**Selenium-doped crystals: calculated substitution energy, change in volume per atom and density of states near the Fermi level**

For 6 selenium-doped crystals, we calculated the substitution energy, change in volume per atom and density of states near the Fermi level with rev-vdW-DF2, using VASP 6.6.1, and the results are collected in the table below.

| crystal | crystal structure | defect | substitution energy (eV) | change in volume (%) | DOS within 0.4 eV of the Fermi level (states/eV per atom) |
|---|---|---|---|---|---|
| CrTe2 | P-3m1 | Se-doped, cell of 27 atoms | -0.4 | -1.23 | 0.496 |
| NbW2SnS8 | P-6m2 | Se-doped, cell of 36 atoms | 0.5 | 0.65 | 0.255 |
| MoPI | P6_3mc | Se-doped, cell of 24 atoms | -1.0 | -1.12 | 0.267 |
| CrAsBr | P3m1 | Se-doped, cell of 27 atoms | 0.7 | -3.51 | 0.566 |
| HfPtTe2S2 | Pm | Se-doped, cell of 24 atoms | 0.2 | 0.93 | 0.241 |
| WMo3Te8 | Pm | Se-doped, cell of 24 atoms | -0.6 | -0.78 | 0.345 |

The largest change in volume per atom in the table belongs to Se-doped HfPtTe2S2 (0.93 %), and the smallest belongs to Se-doped CrAsBr (-3.51 %). Crystals with a higher density of states near the Fermi level tend to have a smaller change in volume per atom. An exception is Se-doped WMo3Te8: its density of states near the Fermi level is higher than that of Se-doped MoPI (0.345 states/eV per atom against 0.267 states/eV per atom), yet its change in volume per atom is larger (-0.78 % against -1.12 %). The defect energies are for neutral defects, where atoms are exchanged with the pure elements.